### Results for crystals that contain chromium: bulk modulus, transverse speed of sound, elastic constant C11 and longitudinal speed of sound

Listed below are 7 crystals that contain chromium with their bulk modulus, transverse speed of sound, elastic constant C11 and longitudinal speed of sound. All values were computed with PBEsol using Quantum ESPRESSO.

| crystal | structure | bulk modulus (GPa) | transverse speed of sound (km/s) | C11 (GPa) | longitudinal speed of sound (km/s) |
|---|---|---|---|---|---|
| VCr | CsCl type | 238.3 | 2.9 | 406.89 | 6.684 |
| CaCrO4 | I4_1/amd | 77.5 | 3.0 | 142.99 | 6.039 |
| Cr3InN | Pm-3m | 243.1 | 3.9 | 455.04 | 7.098 |
| Cr3GaO | Pm-3m | 247.1 | 4.1 | 513.32 | 7.442 |
| Cr3AlN | Pm-3m | 256.3 | 4.4 | 498.91 | 8.291 |
| Cr3Si | Pm-3n | 268.0 | 4.9 | 520.99 | 8.466 |
| CrSi2 | P6_222 | 211.5 | 5.7 | 435.39 | 9.170 |

Crystals with a higher elastic constant C11 tend to have a higher bulk modulus as well. An exception is Cr3GaO. With a higher elastic constant C11 than Cr3AlN (513.32 GPa and 498.91 GPa), it has the lower bulk modulus (247.1 GPa and 256.3 GPa).